Here are the electron affinity and minimum direct gap of 11 films with (11-20) faces, as obtained from PBE calculations with GPAW.

```
crystal             crystal structure    film  electron affinity (eV)  minimum direct gap (eV)
MgCdTe2(11-20)                    R3m  13.9 Å                     3.9                      1.7
InCuO2(11-20)                P6_3/mmc   6.7 Å                     4.5                      0.3
Ag2BrCl(11-20)                   R-3m   8.1 Å                     4.6                      1.1
AlBAs2(11-20)                     R3m  16.7 Å                     4.4                      0.7
MgZn3Se2S2(11-20)                P3m1  10.0 Å                     3.7                      2.2
CdSnS3(11-20)                     R-3   6.6 Å                     4.8                      1.6
Cd2SeS(11-20)                    P3m1   4.3 Å                     3.8                      2.2
ZnBeSe2(11-20)                   P3m1   3.9 Å                     2.9                      3.4
CdS(11-20)                   wurtzite   8.4 Å                     4.3                      1.8
ZnTe(11-20)                  wurtzite   4.3 Å                     2.9                      2.7
CsKPtBr3Cl3(11-20)                R3m  11.2 Å                     5.0                      1.6
```

There is a tendency for the minimum direct gap to be smaller where the electron affinity is larger. CsKPtBr3Cl3(11-20) has a larger electron affinity than InCuO2(11-20) (5.0 eV vs. 4.5 eV), yet the minimum direct gap of CsKPtBr3Cl3(11-20) is larger: 1.6 eV vs. 0.3 eV. The same happens with CdSnS3(11-20) and AlBAs2(11-20). Although CdSnS3(11-20) has the larger electron affinity, 4.8 eV against 4.4 eV, its minimum direct gap of 1.6 eV is larger than that of AlBAs2(11-20), which is 0.7 eV.